Computed band gaps for a set of crystals of space group Pm

The following table contains calculated values of band gaps for 8 crystals of space group Pm. The calculations were carried out in VASP with HSE06. Before these calculations, the crystal structures had been relaxed with PBEsol. The mean atomic mass in the table is not a result of the calculations. It follows directly from the formula.

<table>
<tr><th>crystal</th><th>band gap (eV)</th><th>mean atomic mass (u)</th></tr>
<tr><td>Si3GeSn2Sb8</td><td>0.000</td><td>97.7</td></tr>
<tr><td>AlGa2InAs4</td><td>1.071</td><td>72.6</td></tr>
<tr><td>AlIn3As3P</td><td>1.157</td><td>78.4</td></tr>
<tr><td>WSnO5</td><td>1.427</td><td>54.6</td></tr>
<tr><td>GaInP2</td><td>1.777</td><td>61.6</td></tr>
<tr><td>Al2GaInSe6</td><td>1.786</td><td>71.2</td></tr>
<tr><td>Al3Ga4InP8</td><td>2.232</td><td>45.2</td></tr>
<tr><td>Si2GeN4</td><td>5.152</td><td>26.4</td></tr>
</table>

Of all crystals in the table, Si2GeN4 has the largest band gap, 5.152 eV, while Si3GeSn2Sb8 has the smallest band gap, 0.000 eV. When the crystals are compared in pairs, the one with the larger band gap usually has the lower mean atomic mass. An exception to this tendency is formed by Al2GaInSe6 and WSnO5. The band gap of Al2GaInSe6 is larger (1.786 eV against 1.427 eV), yet its mean atomic mass (71.2 u) is higher than that of WSnO5 (54.6 u).